Calculations with PET-OMAD-S in UPET 0.3.1 supplied the Debye temperature and shear modulus shown for the 14 crystals that contain indium in this table.

<table>
<tr><th>crystal</th><th>structure</th><th>elastic Debye temperature (K)</th><th>shear modulus (GPa)</th></tr>
<tr><td>InAu2Pd</td><td>P3m1</td><td>169</td><td>24.7</td></tr>
<tr><td>Ga3InSb4</td><td>P-4m2</td><td>219</td><td>23.5</td></tr>
<tr><td>Ga3In2As3N2</td><td>Imm2</td><td>320</td><td>39.7</td></tr>
<tr><td>AlIn6Sb7</td><td>R3m</td><td>202</td><td>21.3</td></tr>
<tr><td>Li2InRh</td><td>F-43m</td><td>270</td><td>25.4</td></tr>
<tr><td>Cs2InTlCl6</td><td>P4/mmm</td><td>153</td><td>8.8</td></tr>
<tr><td>GaIn3Te3Se</td><td>Immm</td><td>187</td><td>19.1</td></tr>
<tr><td>Y2Sc3InN6</td><td>Cm</td><td>644</td><td>116.4</td></tr>
<tr><td>LaInGe</td><td>P6_3/mmc</td><td>220</td><td>26.7</td></tr>
<tr><td>GaIn3Sb3P</td><td>Pmm2</td><td>214</td><td>22.2</td></tr>
<tr><td>ScInCu2</td><td>Heusler</td><td>328</td><td>46.3</td></tr>
<tr><td>Al3Ga2InSb6</td><td>P1</td><td>240</td><td>24.8</td></tr>
<tr><td>YGa4InN6</td><td>Cm</td><td>459</td><td>63.3</td></tr>
<tr><td>GaIn3As2P2</td><td>P-4m2</td><td>271</td><td>29.4</td></tr>
</table>

- No crystal here exceeds Y2Sc3InN6 in shear modulus, and none falls below Cs2InTlCl6, whose value of 8.8 GPa compares with 116.4 GPa for Y2Sc3InN6.
- Sorting the table by Debye temperature shows the shear modulus changing in the same direction in most cases, if not in all.
- Not every pair follows it, however. For AlIn6Sb7 the Debye temperature is 202 K and for InAu2Pd it is 169 K, so AlIn6Sb7 has the higher Debye temperature, but its shear modulus of 21.3 GPa is lower than the 24.7 GPa found for InAu2Pd.
- A mean shear modulus of 73.1 GPa is found for the 3 crystals that contain nitrogen, compared with 24.7 GPa for all other entries.